The mean nearest-neighbour distance, band gap and surface energy of 8 films with (110) faces that contain fluorine were computed at the PBEsol level with VASP. The table below collects the results.

| crystal | crystal structure | film | mean nearest-neighbour distance (Å) | band gap (eV) | surface energy (J/m²) |
|---|---|---|---|---|---|
| Rb2NiF6(110) | Fm-3m | 5.9 Å | 2.022 | 1.760 | 0.18 |
| Rb2SiF6(110) | Fm-3m | 11.9 Å | 1.973 | 6.726 | 0.18 |
| Cs2NiF6(110) | Fm-3m | 12.5 Å | 2.070 | 1.407 | 0.16 |
| Sn2IF3(110) | Cmcm | 8.1 Å | 2.332 | 2.706 | 0.16 |
| MgF2(110) | rutile | 13.1 Å | 1.954 | 5.900 | 0.67 |
| Cs2PtF6(110) | Fm-3m | 9.5 Å | 2.199 | 2.436 | 0.14 |
| Cs2PdF6(110) | Fm-3m | 6.3 Å | 2.164 | 2.316 | 0.14 |
| Na3Cu2F5(110) | I4/mmm | 7.1 Å | 2.053 | 0.570 | 0.15 |

Crystals with a larger mean nearest-neighbour distance mostly had a lower surface energy. One exception was Sn2IF3(110): its mean nearest-neighbour distance was larger than that of Cs2PdF6(110) (2.332 Å against 2.164 Å), yet its surface energy was higher (0.16 J/m² against 0.14 J/m²). The calculated mean nearest-neighbour distance was largest for Sn2IF3(110) (2.332 Å) and smallest for MgF2(110) (1.954 Å).